We calculated the electron affinity, ionisation energy and minimum direct gap of 6 sheets that contain selenium. The calculations used HSE06 and were run in VASP. The structures used here were relaxed with r2SCAN+rVV10 before these calculations were made.

<table>
<tr><th>crystal</th><th>form</th><th>electron affinity (eV)</th><th>ionisation energy (eV)</th><th>minimum direct gap (eV)</th></tr>
<tr><td>Ge2Bi2Se5</td><td>single layer</td><td>4.773</td><td>5.9</td><td>1.1</td></tr>
<tr><td>Sc2Ge2Se5</td><td>2 layers</td><td>4.739</td><td>6.0</td><td>1.2</td></tr>
<tr><td>PtSnSe4</td><td>single layer</td><td>4.470</td><td>6.1</td><td>1.9</td></tr>
<tr><td>Ge4TeSe3</td><td>2 layers</td><td>3.375</td><td>4.9</td><td>1.5</td></tr>
<tr><td>SnSe</td><td>2 layers</td><td>3.340</td><td>4.7</td><td>1.7</td></tr>
<tr><td>Ge2TeSe</td><td>single layer</td><td>3.205</td><td>4.5</td><td>1.3</td></tr>
</table>

As a tendency, the ionisation energy is higher in crystals whose electron affinity is larger. Compare Ge2Bi2Se5 with PtSnSe4. The electron affinity is 4.773 eV for Ge2Bi2Se5 and 4.470 eV for PtSnSe4. The ionisation energy is 5.9 eV for Ge2Bi2Se5 and 6.1 eV for PtSnSe4, so it is lower for the crystal with the larger electron affinity.